## A table of maximum gap near the Fermi level and maximum atomic spin moment for point defects in crystals that contain bromine

We calculated the maximum gap near the Fermi level and maximum atomic spin moment of 9 point defects in crystals that contain bromine with r2SCAN+rVV10, using VASP, and collected the results in the table below. All structures had been relaxed with PBE+D3(BJ) before these calculations.

\begin{tabular}{lrrrr}
\hline
crystal & crystal structure & defect & max. gap near the Fermi level (eV) & max. spin moment of an atom (μB) \\
\hline
SbSBr & Pnma & Sb vacancy, cell of 23 atoms & 0.783 & 0.2 \\
Sb4S4I3Br & Pm & As-doped, cell of 24 atoms & 1.041 & 0.2 \\
BiBr3 & P-31m & 16.7\% Te & 1.126 & 0.5 \\
NiBr2 & R-3m & 25\% In & 1.541 & 1.4 \\
Sn2I3Br & P3m1 & Sn vacancy (next to 6 I), cell of 23 atoms & 1.756 & 0.1 \\
MgCdI2Br2 & Pmm2 & 25\% Te & 1.819 & 0.5 \\
Bi2BrClO2 & Imma & Pb-doped, cell of 24 atoms & 2.343 & 0.2 \\
InBrO & Pmmn & Cd-doped, cell of 24 atoms & 2.489 & 0.1 \\
BeBr2 & Ibam & Se-doped, cell of 30 atoms & 4.045 & 0.5 \\
\hline
\end{tabular}

Se-doped BeBr2 has the largest maximum gap near the Fermi level in the table, at 4.045 eV. The Sb vacancy in SbSBr has the smallest maximum gap near the Fermi level, at 0.783 eV. The maximum gap near the Fermi level does not follow the maximum atomic spin moment in any clear way.